Here the calculated surface energy, mean nearest-neighbour distance and work function are shown for 9 films with (100) faces. The values come from PBE calculations carried out in VASP 6.6.1.

| crystal | crystal structure | film | surface energy (J/m²) | mean nearest-neighbour distance (Å) | work function (eV) |
|---|---|---|---|---|---|
| Li3Mg2(100) | C2/m | 14.4 Å | 0.781 | 2.9250 | 3.640 |
| In2Au(100) | P4/nmm | 7.1 Å | 0.352 | 2.8839 | 3.838 |
| LaY3P4(100) | I4/mmm | 11.6 Å | 0.648 | 2.8155 | 3.835 |
| LaCuSb2(100) | P4/nmm | 8.8 Å | 0.751 | 2.8014 | 3.719 |
| CuAu2Pt3(100) | C2/m | 8.6 Å | 1.490 | 2.6986 | 5.286 |
| TaAl2Ni(100) | I-4m2 | 3.8 Å | 1.740 | 2.5384 | 4.016 |
| GaNi2Bi(100) | Pmn2_1 | 4.0 Å | 0.984 | 2.4712 | 4.340 |
| PdPtSi2(100) | Pmn2_1 | 7.2 Å | 1.384 | 2.3953 | 4.784 |
| CoB(100) | Pnma | 5.2 Å | 2.983 | 1.9005 | 4.327 |

The work function ranges from 3.640 eV for Li3Mg2(100) to 5.286 eV for CuAu2Pt3(100). The work function mostly runs against the mean nearest-neighbour distance, so that a larger mean nearest-neighbour distance tends to come with a smaller work function. CoB(100) and CuAu2Pt3(100) are one counterexample. The mean nearest-neighbour distance of CuAu2Pt3(100) (2.6986 Å) is larger than that of CoB(100) (1.9005 Å), but the work function of CuAu2Pt3(100) (5.286 eV) is larger than that of CoB(100) (4.327 eV).